Below are the Fermi velocity, density of states near the Fermi level and degree of spin polarisation near the Fermi level of 13 crystals that contain manganese, as calculated using LDA in SIESTA. Unlike the other columns, the mean atomic mass is fixed by the formula and not calculated.

```
crystal	mean Fermi velocity (×10⁵ m/s)	mean atomic mass (u)	DOS within 0.2 eV of the Fermi level (states/eV per atom)	degree of spin polarisation (%)
MnCoNi2 (P2/m)	2.1	58	1.71	6.0
MnNi2Pd (R3m)	2.4	70	1.58	6.6
MnFe2Ni (P2/m)	2.4	56	1.46	5.6
Mn3Ge (Cu3Au type)	1.9	59	1.12	66.6
MnFePdPt (Pmm2)	2.8	103	1.08	12.1
Mn2AlCu (Pmmm)	2.6	50	0.94	15.4
Mn2CoGe (F-43m)	1.3	60	0.85	91.8
MnAl2 (P4/mmm)	3.1	36	0.79	32.2
Mn2CoSb (F-43m)	1.3	73	0.78	95.9
MnNi2Sb (Heusler)	4.6	74	0.53	7.7
RbMnTe2 (I-4m2)	3.8	99	0.43	95.1
MnNiSb (half-Heusler)	7.7	78	0.26	82.7
MnPtSb (half-Heusler)	8.1	124	0.25	95.5
```

The degree of spin polarisation near the Fermi level ranges from 5.6 % for MnFe2Ni to 95.9 % for Mn2CoSb. Broadly, degree of spin polarisation near the Fermi level and density of states near the Fermi level move in opposite directions: where the degree of spin polarisation near the Fermi level is higher, the density of states near the Fermi level is usually lower. This does not hold for every pair. Mn3Ge has the higher degree of spin polarisation near the Fermi level (66.6 % against 7.7 % for MnNi2Sb), yet its density of states near the Fermi level is higher: 1.12 states/eV per atom against 0.53 states/eV per atom. Mn2CoSb and MnNiSb should be flagged as well. In spite of the higher degree of spin polarisation near the Fermi level of Mn2CoSb (95.9 %, compared with 82.7 % for MnNiSb), the density of states near the Fermi level of Mn2CoSb is higher, at 0.78 states/eV per atom against 0.26 states/eV per atom. Averaged over the 5 crystals that contain nickel, the degree of spin polarisation near the Fermi level is 21.7 %. For the others the mean is 63.1 %.